### Crystals of two elements: volume per atom, Debye temperature and elastic constant C13

The following volume per atom, Debye temperature and elastic constant C13 values were obtained from SIESTA calculations with PW91. The set comprised 11 crystals of two elements.

```
crystal,volume per atom (Å³),elastic Debye temperature (K),C13 (GPa)
WN (WC type),10.427,488.94,259
Ta2Cu (P4/mmm),18.017,253.48,139
HfO2 (I4_1/amd),14.257,315.74,137
CrSi2 (P6_422),12.021,782.68,96
ZnSe (wurtzite),23.381,262.01,41
YGa2 (P6/mmm),21.235,350.88,38
CdSe (wurtzite),29.271,180.20,37
LaGa2 (P6/mmm),24.271,322.34,34
InP (wurtzite),26.766,290.46,32
Mg3P2 (P-3m1),20.106,432.24,31
SrGa2 (P6/mmm),26.433,281.94,17
```

As a rule, where the volume per atom was larger, the elastic constant C13 was lower. CdSe and Mg3P2 went against this trend. CdSe had the larger volume per atom of the two (29.271 Å³ against 20.106 Å³), yet its elastic constant C13 was higher: 37 GPa against 31 GPa. The tendency likewise did not hold for Ta2Cu and CrSi2. The volume per atom of Ta2Cu was larger at 18.017 Å³, compared with 12.021 Å³ for CrSi2, while its elastic constant C13 was higher, at 139 GPa compared with 96 GPa. Of all entries, WN had the highest elastic constant C13 (259 GPa) and SrGa2 the lowest (17 GPa). A mean elastic constant C13 of 30 GPa was found for the 3 crystals that contain gallium, compared with 96 GPa for the remainder.